Below are calculated density and volume per atom for 12 crystals of space group P-3m1. The method throughout is PBEsol, and the code is VASP. The mean atomic mass column is taken from the formula, not from any of the runs.

| crystal | density (g/cm³) | volume per atom (Å³) | mean atomic mass (u) |
|---|---|---|---|
| C | 3.5 | 5.6 | 12 |
| NaTi2N3 | 4.3 | 10.5 | 27 |
| Li2RuN2 | 5.5 | 8.7 | 29 |
| LiTi2P3 | 3.4 | 15.8 | 33 |
| Na2HfO3 | 5.5 | 13.7 | 45 |
| MoS2 | 5.1 | 17.4 | 53 |
| Na2TlCl3 | 3.9 | 25.0 | 59 |
| LiPb2N3 | 9.7 | 13.3 | 77 |
| Rb | 1.6 | 86.5 | 85 |
| PtS2 | 8.1 | 17.7 | 86 |
| TiTaTe4 | 8.1 | 25.4 | 123 |
| Au2PtSb2 | 12.8 | 21.6 | 167 |

On the whole, the mean atomic mass goes up as the volume per atom goes up. Expect some exceptions. An exception to watch for is Rb. Its volume per atom of 86.5 Å³ is above the 21.6 Å³ of Au2PtSb2, and still its mean atomic mass (85 u) is lower than that of Au2PtSb2 (167 u). For Na2TlCl3 the volume per atom is 25.0 Å³ and the mean atomic mass is 59 u. For TiTaTe4 the volume per atom is almost the same, 25.4 Å³, but the mean atomic mass is 123 u. The volume per atom ranges from 5.6 Å³ for C up to 86.5 Å³ for Rb.